**Computed lattice parameter c, maximum atomic spin moment and volume per atom for crystals of space group Fmm2 that contain carbon**

In VASP, with PBE, the lattice parameter c, maximum atomic spin moment and volume per atom were calculated for 6 crystals of space group Fmm2 that contain carbon, and the table reports the results. The mean atomic mass is not a calculated result but follows from the formula.

<table>
<tr><th>crystal</th><th>c (Å)</th><th>mean atomic mass (u)</th><th>max. spin moment of an atom (μB)</th><th>volume per atom (Å³)</th></tr>
<tr><td>LaGa3Fe10C</td><td>11.51</td><td>61</td><td>2.5</td><td>13.4</td></tr>
<tr><td>CaGa3Co10C</td><td>11.37</td><td>57</td><td>1.8</td><td>12.7</td></tr>
<tr><td>Ba2Mn5C4</td><td>10.59</td><td>54</td><td>2.6</td><td>13.0</td></tr>
<tr><td>Ti2W2C3N</td><td>10.27</td><td>64</td><td>0.1</td><td>10.5</td></tr>
<tr><td>Mn4CoGeC2</td><td>9.81</td><td>47</td><td>1.6</td><td>9.7</td></tr>
<tr><td>Fe5SiC2</td><td>9.63</td><td>41</td><td>1.5</td><td>9.3</td></tr>
</table>

In general, a larger volume per atom goes with a larger lattice parameter c in this table. With a volume per atom of 13.0 Å³, Ba2Mn5C4 exceeds CaGa3Co10C (12.7 Å³) in this respect, yet the lattice parameter c of Ba2Mn5C4, 10.59 Å, is smaller than that of CaGa3Co10C, 11.37 Å.